Calculated density and volume per atom of crystals that contain tellurium

This table contains density and volume per atom of 6 crystals that contain tellurium, computed at the PET-OMAD-S level with UPET.

```
crystal      structure  density (g/cm³)  volume per atom (Å³)
In2Te        CdI2 type            6.691                  29.6
Ge4SnTe4Se         R3m            6.331                  26.2
ZnCd3HgTe5          P1            6.253                  33.0
Sc2GeTe2Se2         C2            5.349                  25.5
Be7HgTe2Se6       Amm2            5.316                  19.4
Mg4Te2SeS       I4/mmm            4.291                  22.4
```

In general, the density is higher where the volume per atom is larger. Not all crystals follow this pattern. For ZnCd3HgTe5, the volume per atom is 33.0 Å³ and thus larger than the 29.6 Å³ of In2Te, while the density of ZnCd3HgTe5 (6.253 g/cm³) is lower than that of In2Te (6.691 g/cm³).

Density is obtained as the mean atomic mass in u divided by the volume per atom in Å³, multiplied by 1.6605 to give g/cm³. The volume per atom ranges from 19.4 Å³ for Be7HgTe2Se6 to 33.0 Å³ for ZnCd3HgTe5.